## Crystals that contain iodine and their calculated formation energy and minimum direct gap

What you see in the table are the formation energy and minimum direct gap of 7 crystals that contain iodine, calculated with rVV10 using VASP.

```
crystal  structure  formation energy (eV/atom)  minimum direct gap (eV)
GeH9C3I     P2_1/m                     -0.2391                      3.8
SnH9C3I     P2_1/m                     -0.2021                      3.6
PbH9C3I     P2_1/m                     -0.1237                      2.8
Tl2ICl        Amm2                     -0.9833                      1.5
In2ICl        Amm2                     -0.8689                      1.2
Ga2PI         P3m1                     -0.2529                      0.6
ThTe2I2       C2/m                     -1.1842                      0.6
```

The formation energy spans from -1.1842 eV/atom for ThTe2I2 up to -0.1237 eV/atom for PbH9C3I. As a rough pattern, crystals with a larger minimum direct gap also tend to have a higher formation energy, though not every pair follows it. GeH9C3I and PbH9C3I go against the trend. GeH9C3I has the larger minimum direct gap of the two (3.8 eV versus 2.8 eV), but its formation energy of -0.2391 eV/atom is lower than the -0.1237 eV/atom we get for PbH9C3I. In the series GeH9C3I -0.2391 eV/atom, SnH9C3I -0.2021 eV/atom, PbH9C3I -0.1237 eV/atom we swap one element for the next one down its group, and each swap raises the formation energy. The 3 crystals that contain carbon have a mean formation energy of -0.1883 eV/atom. For the rest, the mean is -0.8223 eV/atom.

Calculations like these do not tell us whether all of these crystals can be made, and some exist only on paper.